### Ionisation energy, electron affinity, mean nearest-neighbour distance and surface energy in a set of films that contain rhodium

What follows is a table of 6 films that contain rhodium with their ionisation energy, electron affinity, mean nearest-neighbour distance and surface energy. None of the values is measured. All were calculated at the r2SCAN level using VASP 6.6.1.

| crystal | crystal structure | film | ionisation energy (eV) | electron affinity (eV) | mean nearest-neighbour distance (Å) | surface energy (J/m²) |
|---|---|---|---|---|---|---|
| TaRhO4(110) | I4_1md | 9.5 Å | 6.8 | 5.96 | 1.92 | 1.551 |
| RhAsTe(001) | P2_13 | 15.4 Å | 5.0 | 4.77 | 2.51 | 0.929 |
| CuRhO2(11-20) | R-3m | 7.7 Å | 4.7 | 4.63 | 1.87 | 1.546 |
| RhPSe(110) | P2_13 | 8.2 Å | 4.7 | 4.62 | 2.29 | 1.868 |
| RhSbS(001) | P2_13 | 6.0 Å | 5.0 | 4.53 | 2.38 | 0.978 |
| TiRhAs(110) | half-Heusler | 10.3 Å | 4.1 | 4.04 | 2.47 | 1.844 |

On the whole, crystals with a higher ionisation energy also have a larger electron affinity, though the pattern is not without exceptions. The tendency does not always hold. For RhSbS(001) the ionisation energy is 5.0 eV, for CuRhO2(11-20) it is 4.7 eV. The electron affinity of RhSbS(001) is 4.53 eV, which is smaller than the 4.63 eV of CuRhO2(11-20).